Below you'll find 15 crystals of three elements with their formation energy and bulk modulus. These are calculated values. The method was SevenNet-l3i5, run in SevenNet 0.13.0.

<table>
<tr><th>crystal</th><th>formation energy (eV/atom)</th><th>bulk modulus (GPa)</th></tr>
<tr><td>LiInS2 (I4_1/amd)</td><td>-0.86</td><td>48</td></tr>
<tr><td>Mg2TeSe (P4/mmm)</td><td>-0.96</td><td>54</td></tr>
<tr><td>SiGeSn2 (R3m)</td><td>0.12</td><td>56</td></tr>
<tr><td>LaAl2Ni (Cmmm)</td><td>-0.59</td><td>79</td></tr>
<tr><td>CuPd5Sn6 (P-3m1)</td><td>-0.42</td><td>90</td></tr>
<tr><td>EuGaO3 (C2/m)</td><td>-2.27</td><td>117</td></tr>
<tr><td>Ti7NiSi8 (Cm)</td><td>-0.68</td><td>145</td></tr>
<tr><td>Cu3Pd3Si2 (Pmmm)</td><td>-0.30</td><td>156</td></tr>
<tr><td>ZrV3Si8 (C222)</td><td>-0.46</td><td>161</td></tr>
<tr><td>Cr3Fe3Sn2 (Amm2)</td><td>0.13</td><td>170</td></tr>
<tr><td>VSiGe (F222)</td><td>-0.30</td><td>172</td></tr>
<tr><td>Cu2PdPt (C2/m)</td><td>-0.12</td><td>178</td></tr>
<tr><td>ScInN2 (C2/m)</td><td>-0.82</td><td>179</td></tr>
<tr><td>Ni3Pd3Si2 (Pmmm)</td><td>-0.40</td><td>190</td></tr>
<tr><td>LaAuO3 (cubic perovskite)</td><td>-1.39</td><td>213</td></tr>
</table>

The bulk modulus of LaAuO3 is the highest here, 213 GPa. The bulk modulus of LiInS2 is the lowest, 48 GPa. Sorting by bulk modulus doesn't bring the formation energy into any clear order.